# Band gap and cohesive energy for crystals of two elements

Here are band gap and cohesive energy for 6 crystals of two elements. The calculations used r2SCAN+rVV10 and were carried out in the unnamed code. The mean atomic mass follows directly from the formula of each crystal.

| crystal | structure | band gap (eV) | cohesive energy (eV/atom) | mean atomic mass (u) |
|---|---|---|---|---|
| SiF4 | I-43m | 8.8 | 5.07 | 20.82 |
| TiO2 | P2_1/c | 2.7 | 6.89 | 26.62 |
| Ta2O5 | Pbam | 2.7 | 7.52 | 63.13 |
| AlPd | CsCl type | 0.0 | 4.97 | 66.70 |
| CoSb | NiAs type | 0.0 | 3.94 | 90.35 |
| HgF | I4/mmm | 1.6 | 2.19 | 109.79 |

Where the mean atomic mass is higher, the band gap is usually smaller. HgF and AlPd are one exception to this. The mean atomic mass of HgF is higher (109.79 u against 66.70 u). Its band gap is larger (1.6 eV against 0.0 eV).